Calculated mean nearest-neighbour distance and effective hole mass of crystals of space group Cm

In this example, 16 crystals of space group Cm are compared. Their mean nearest-neighbour distance and effective hole mass were calculated with PBEsol, using SIESTA.

\begin{tabular}{lrr}
\hline
crystal & mean nearest-neighbour distance (Å) & hole mass (mₑ) \\
\hline
Y3AlO6 & 2.02 & 2.801 \\
Al4GaP5 & 2.38 & 0.306 \\
Ta3NbN4O4 & 1.95 & 1.062 \\
Mg6Te4SeS & 2.81 & 0.306 \\
Sc2GaInO6 & 2.00 & 2.173 \\
Zn5CdTeSeS4 & 2.39 & 0.489 \\
Al4InSb5 & 2.69 & 0.153 \\
Al4Sb2AsP & 2.48 & 0.227 \\
Sc3InO6 & 2.04 & 2.551 \\
Sc2GeSnO7 & 1.90 & 5.186 \\
MgZnSe2 & 2.49 & 0.384 \\
Zn6Te3SeS2 & 2.44 & 0.271 \\
AlGa3P4 & 2.37 & 0.236 \\
Mg3ZnCd2Se3S3 & 2.47 & 0.407 \\
Al5Sb4As & 2.60 & 0.189 \\
Zn2Cd2HgSe3S2 & 2.48 & 0.176 \\
\hline
\end{tabular}

A larger mean nearest-neighbour distance mostly goes with a smaller effective hole mass in this table, but not in every case. The trend does not hold everywhere. Compared with Zn2Cd2HgSe3S2, Mg6Te4SeS has a larger mean nearest-neighbour distance (2.81 Å against 2.48 Å), but its effective hole mass is larger (0.306 mₑ against 0.176 mₑ). Another exception is seen when MgZnSe2 is compared with AlGa3P4. Although the mean nearest-neighbour distance of MgZnSe2 is larger (2.49 Å versus 2.37 Å), the effective hole mass of MgZnSe2 is larger, with 0.384 mₑ against 0.236 mₑ. The smallest mean nearest-neighbour distance in this set, 1.90 Å, belongs to Sc2GeSnO7, and the largest mean nearest-neighbour distance, 2.81 Å, belongs to Mg6Te4SeS.